Films that contain indium compared by surface energy and mean nearest-neighbour distance

The table below lists the surface energy and mean nearest-neighbour distance of 7 films that contain indium, all calculated with PET-OMat-S in UPET 0.3.1.

```
crystal,crystal structure,film,surface energy (J/m²),mean nearest-neighbour distance (Å)
In3Sb2As(100),I-4m2,9.2 Å,0.37,2.77
GdInN2(11-20),R-3m,7.0 Å,1.42,2.23
InCd2CuS4(100),I-42m,5.6 Å,0.73,2.41
AlGa2InP4(010),Cm,3.9 Å,0.53,2.34
ScInN2(010),Pmc2_1,6.1 Å,1.20,2.06
InTe(110),rock salt,11.1 Å,0.25,3.06
In2SbAs(11-20),P3m1,9.0 Å,0.32,2.71
```

The mean nearest-neighbour distance is largest for InTe(110), at 3.06 Å, and smallest for ScInN2(010), at 2.06 Å. Compare the surface energy with the mean nearest-neighbour distance: where the first is higher, the second is usually smaller. The tendency does not hold for In3Sb2As(100) and In2SbAs(11-20). The surface energy of In3Sb2As(100) is higher, 0.37 J/m² against 0.32 J/m², but its mean nearest-neighbour distance, 2.77 Å, is larger than that of In2SbAs(11-20), 2.71 Å.